Here we have 6 gallium vacancies. Their maximum atomic spin moment and gap between filled and empty levels were computed with r2SCAN, using the unnamed plane-wave code. The geometries come from an earlier relaxation with PBE.

<table>
<tr><th>crystal</th><th>crystal structure</th><th>defect</th><th>max. spin moment of an atom (μB)</th><th>gap between filled and empty levels (eV)</th></tr>
<tr><td>Ga2Te2S</td><td>Cc</td><td>Ga vacancy (next to 1 S and 3 Te), cell of 39 atoms</td><td>0.149</td><td>0.04</td></tr>
<tr><td>Al3Ga2InN6</td><td>P1</td><td>Ga vacancy (site 2 of 2), cell of 35 atoms</td><td>0.518</td><td>0.09</td></tr>
<tr><td>AlGa5N6</td><td>Cm</td><td>Ga vacancy (site 4 of 5), cell of 23 atoms</td><td>0.548</td><td>0.13</td></tr>
<tr><td>YGa9In2N12</td><td>P1</td><td>Ga vacancy (site 4 of 9), cell of 23 atoms</td><td>0.605</td><td>0.52</td></tr>
<tr><td>AlGa3O6</td><td>Cm</td><td>Ga vacancy (site 2 of 3), cell of 39 atoms</td><td>0.733</td><td>0.18</td></tr>
<tr><td>ScGa3O6</td><td>Cm</td><td>Ga vacancy (site 1 of 3), cell of 29 atoms</td><td>0.740</td><td>0.24</td></tr>
</table>

For the gap between filled and empty levels, the extremes are the Ga vacancy in YGa9In2N12 (0.52 eV) and the Ga vacancy in Ga2Te2S (0.04 eV). The gap between filled and empty levels and the maximum atomic spin moment tend to go up together: where the gap between filled and empty levels is larger, the maximum atomic spin moment is mostly larger as well. The tendency does not hold for the Ga vacancy in YGa9In2N12 and the Ga vacancy in AlGa3O6. The gap between filled and empty levels is 0.52 eV for the Ga vacancy in YGa9In2N12 and 0.18 eV for the Ga vacancy in AlGa3O6, while the maximum atomic spin moment is 0.605 μB and 0.733 μB respectively, so the maximum atomic spin moment of the Ga vacancy in YGa9In2N12 is smaller.